Crystals of space group Cm, calculated density, mean nearest-neighbour distance and band gap

This table holds calculated values of the density, mean nearest-neighbour distance and band gap for 10 crystals of space group Cm. All calculations used r2SCAN+D3(BJ) and were run in the unnamed code.

```
crystal	density (g/cm³)	mean nearest-neighbour distance (Å)	band gap (eV)
AlB5AsN5	2.53	1.529	0.0
NaZr2HO5	4.15	1.812	3.3
ScAlN2	4.24	2.075	1.2
Ta2WMoS8	6.65	2.420	0.0
Si2Sn	3.98	2.429	0.0
V2W2Te3S5	6.92	2.442	0.0
GaAlAs2	4.55	2.444	1.7
Nb3ReSe8	7.06	2.556	0.0
Sn2SeS3	4.78	2.591	1.4
Hf2TeSe3	7.44	2.699	0.2
```

As a rule, the mean nearest-neighbour distance tends to be larger where the density is higher. An example that does not fit is ScAlN2, whose density (4.24 g/cm³) is higher than that of Si2Sn (3.98 g/cm³), although its mean nearest-neighbour distance (2.075 Å) is smaller than that of Si2Sn (2.429 Å). The mean nearest-neighbour distance ranges from 1.529 Å for AlB5AsN5 to 2.699 Å for Hf2TeSe3.

Calculations of this kind do not show whether all of these crystals can be made, and some of them exist only on paper.